The band gaps of 6 crystals of three elements appear in the table that follows. They come from calculations with PBE, carried out in FLEUR. All geometries were taken from earlier relaxations with PBEsol. The mean atomic mass is simply worked out from the formula, and so stands apart from the calculated values.

| crystal | mean atomic mass (u) | band gap (eV) |
|---|---|---|
| CoNi6Cu (P4/mmm) | 59.3 | 0.0 |
| Li2MgTl (Heusler) | 60.6 | 0.0 |
| Fe3NiN (Pm-3m) | 48.0 | 0.0 |
| GeSnO2 (P2_1/m) | 55.8 | 0.3 |
| Ga4SbP3 (P-43m) | 61.7 | 0.4 |
| RbBiO2 (R-3m) | 81.6 | 0.8 |

The mean atomic mass hardly distinguishes Li2MgTl (60.6 u) from Ga4SbP3 (61.7 u), yet their band gaps differ markedly, at 0.0 eV and 0.4 eV. As a general tendency, where the mean atomic mass is higher, the band gap is larger too. Compare Li2MgTl with GeSnO2. The mean atomic mass of Li2MgTl is higher (60.6 u against 55.8 u), while its band gap is smaller (0.0 eV against 0.3 eV).